The table below has 6 crystals that contain phosphorus in it. The columns are band gap and mean nearest-neighbour distance. None of it is measured. It all comes from PBE runs in GPAW 26.7.0.

```
crystal           band gap (eV)  mean nearest-neighbour distance (Å)
Al3AsPN (P3m1)              0.0                                 2.17
ZnSiBiP (R3m)               0.0                                 2.46
Nb4Pd3P8 (P-4m2)            0.0                                 2.52
BaCd2AsP (P4mm)             0.3                                 2.79
Zn2GeP2I2 (C2)              0.8                                 2.45
Al6AsP5 (P-4m2)             1.5                                 2.40
```

The band gap doesn't tell you much about the mean nearest-neighbour distance here. They aren't related in any clear way.

One thing about PBE: its band gaps are usually smaller than the measured ones.